This table lists 6 crystals of space group P-3m1 that contain fluorine with their lattice parameter c, density and volume per atom. All values were calculated with PBEsol in SIESTA.

| crystal | c (Å) | density (g/cm³) | volume per atom (Å³) |
|---|---|---|---|
| K2GeF6 | 4.580 | 3.5 | 13.780 |
| Cs2TiF6 | 4.920 | 4.4 | 17.788 |
| Cs2PtF6 | 5.019 | 5.8 | 18.396 |
| Cs2NbF6 | 4.898 | 4.7 | 18.489 |
| Cs2HfF6 | 4.923 | 5.5 | 18.803 |
| Cs2ZrF6 | 4.914 | 4.6 | 18.884 |

Crystals with a larger lattice parameter c mostly have a higher density as well, though the rule does not hold for every pair. For Cs2TiF6 and Cs2NbF6 the tendency is reversed: lattice parameter c 4.920 Å against 4.898 Å, density 4.4 g/cm³ against 4.7 g/cm³, so Cs2TiF6 has the larger lattice parameter c but the lower density.